## A table of band gap and surface energy for films that contain boron

I calculated the band gap and surface energy of 16 films that contain boron with PBE, using the unnamed code, and the values are collected below.

| crystal | crystal structure | film | band gap (eV) | surface energy (J/m²) |
|---|---|---|---|---|
| FeB(010) | Pnma | 4.4 Å | 0.0 | 3.076 |
| TiFeB2(100) | Pmn2_1 | 9.1 Å | 0.0 | 3.044 |
| FeCoB2(100) | Pmn2_1 | 4.5 Å | 0.0 | 3.015 |
| LuRuB4(010) | Pbam | 17.1 Å | 0.0 | 2.904 |
| LuNi2B2C(100) | I4/mmm | 5.2 Å | 0.0 | 2.266 |
| BN(11-20) | wurtzite | 10.2 Å | 4.0 | 2.166 |
| LaB5C(110) | P4mm | 14.7 Å | 0.0 | 1.955 |
| BP(110) | zinc blende | 9.6 Å | 0.5 | 1.954 |
| BAsO4(100) | I-4 | 6.9 Å | 3.3 | 1.556 |
| BAs(110) | zinc blende | 11.9 Å | 0.2 | 1.467 |
| GaBP2(11-20) | P3m1 | 7.1 Å | 0.9 | 0.449 |
| AlGaBAs3(11-20) | P3m1 | 5.8 Å | 0.4 | 0.436 |
| YInB2N4(010) | Cm | 5.8 Å | 0.8 | 0.432 |
| InB3Sb2P2(11-20) | R3m | 3.7 Å | 1.0 | 0.431 |
| GaInBAs3(11-20) | P3m1 | 7.9 Å | 0.7 | 0.213 |
| AlBN2(11-20) | P3m1 | 5.7 Å | 2.4 | 0.017 |

Crystals with a higher surface energy mostly have a smaller band gap. BN(11-20) and AlGaBAs3(11-20) go against this. BN(11-20) has the higher surface energy of the two (2.166 J/m² against 0.436 J/m²), but its band gap of 4.0 eV is larger than the 0.4 eV of AlGaBAs3(11-20).

I also see the tendency broken for BAsO4(100) against GaInBAs3(11-20). With 1.556 J/m², BAsO4(100) has a higher surface energy than GaInBAs3(11-20) (0.213 J/m²), while its band gap (3.3 eV) is larger than that of GaInBAs3(11-20) (0.7 eV). Averaged over the 3 crystals that contain iron, the surface energy is 3.045 J/m², against 1.250 J/m² for the rest. FeB(010) has the highest surface energy in the table (3.076 J/m²), and AlBN2(11-20) has the lowest surface energy (0.017 J/m²).